The following table contains calculated values of the density and Fermi velocity for 16 crystals of space group R3m. The calculations were carried out in SIESTA with LDA.

\begin{tabular}{lrr}
\hline
crystal & density (g/cm³) & mean Fermi velocity (×10⁵ m/s) \\
\hline
Si3C & 2.82 & 7.83 \\
AlSbP2 & 3.52 & 4.73 \\
MgSiSb2 & 4.06 & 3.59 \\
NbPCl & 4.43 & 2.84 \\
CrCdS2 & 4.43 & 2.97 \\
NbS2 & 4.83 & 2.64 \\
CrCdTe2 & 5.68 & 3.71 \\
ZnFeTe2 & 6.08 & 1.33 \\
In2AsN & 6.27 & 3.90 \\
VGaGe2 & 6.85 & 4.49 \\
NbBiCl & 8.05 & 4.67 \\
AuSbTe2 & 9.08 & 8.78 \\
TaNbSiC & 9.55 & 4.99 \\
GaAuO2 & 9.65 & 1.35 \\
TiWN & 11.61 & 4.08 \\
Ni2PdPt & 13.90 & 2.70 \\
\hline
\end{tabular}

The density ranges from 2.82 g/cm³ for Si3C to 13.90 g/cm³ for Ni2PdPt. In this set of crystals, the Fermi velocity shows no clear dependence on the density.